### Computed band gap, formation energy and effective electron mass of crystals that contain tantalum

For 15 crystals that contain tantalum, the following table gives the band gap, formation energy and effective electron mass. These values come from calculations with PBEsol, carried out in SIESTA.

```
crystal	structure	band gap (eV)	formation energy (eV/atom)	electron mass (mₑ)
ScTaSi2O8	I-4m2	3.6	-3.0638	1.587
ScTaO4	Pnc2	3.5	-3.3672	1.348
TaNbP2O10	P4mm	3.1	-2.5367	1.380
Ta2O5	Pbam	2.9	-2.8685	0.677
TaAl3O7	C222_1	2.8	-2.7051	0.789
Sr2TaAlO6	P4/mcc	2.7	-3.2774	0.813
Ba2TaBiO6	C2/m	2.4	-2.7035	0.455
TaNbH2O6	R3	2.2	-2.1532	0.584
BaLi2Ta2O7	I4/mmm	2.1	-2.9738	0.405
Rb3TaNb2O9	Cm	2.0	-2.7742	0.598
LaTa2AgO7	P4/mmm	1.8	-2.6551	0.598
Li16TaNbP8O	R3	1.8	-0.8200	0.574
TaNbAg2O6	R3	1.6	-2.0545	0.580
Mg4Ta2S9	P-3c1	1.0	-1.2831	0.462
Sr2TaAlS6	C2/m	0.6	-1.5528	0.405
```

Ba2TaBiO6 and Mg4Ta2S9 have nearly the same effective electron mass, 0.455 mₑ and 0.462 mₑ, yet their band gap differs clearly, at 2.4 eV and 1.0 eV respectively. The table suggests that the band gap follows the effective electron mass in the same direction, so that a larger effective electron mass generally goes along with a larger band gap. LaTa2AgO7 and Ba2TaBiO6 run against this tendency. LaTa2AgO7 has the larger effective electron mass (0.598 mₑ against 0.455 mₑ), while its band gap of 1.8 eV is smaller than the 2.4 eV of Ba2TaBiO6.

Band gaps calculated with PBEsol are usually smaller than the measured ones.